Mean nearest-neighbour distance and effective electron mass of sheets that contain tellurium

Listed are 15 sheets that contain tellurium together with their mean nearest-neighbour distance and effective electron mass. The values were calculated in VASP 6.6.1 with rev-vdW-DF2.

| crystal | form | mean nearest-neighbour distance (Å) | electron mass (mₑ) |
|---|---|---|---|
| Bi2Te3 | 3 layers | 3.1193 | 0.08 |
| GeSnBi4Te8 | 2 layers | 3.0621 | 0.10 |
| GeBi2Te4 | single layer | 3.0396 | 0.10 |
| BiSb5Te7Se2 | 2 layers | 2.9883 | 0.10 |
| SnPbTe2 | 3 layers | 2.9827 | 0.10 |
| GeSb2Te4 | single layer | 2.9803 | 0.10 |
| GeSb2Te3Se | single layer | 2.9287 | 0.10 |
| Ge2Sb4Te5Se3 | single layer | 2.9039 | 0.11 |
| In2TeSe | 2 layers | 2.7263 | 0.14 |
| WMoTe3Se | 2 layers | 2.6391 | 1.12 |
| In4TeSeS2 | 2 layers | 2.6052 | 0.17 |
| WMoTeSe3 | single layer | 2.5713 | 0.53 |
| GaTe | single layer | 2.5701 | 0.30 |
| Ge4TeSeS2 | 2 layers | 2.5236 | 0.21 |
| Ga2TeS | single layer | 2.4847 | 0.19 |

Taken as a whole, the data suggest that a larger effective electron mass is usually accompanied by a smaller mean nearest-neighbour distance. WMoTe3Se and Ga2TeS illustrate that the relation is not strict: WMoTe3Se has the larger effective electron mass of the two (1.12 mₑ against 0.19 mₑ), yet the larger mean nearest-neighbour distance (2.6391 Å against 2.4847 Å). The largest effective electron mass in the table belongs to WMoTe3Se (1.12 mₑ), the smallest to Bi2Te3 (0.08 mₑ).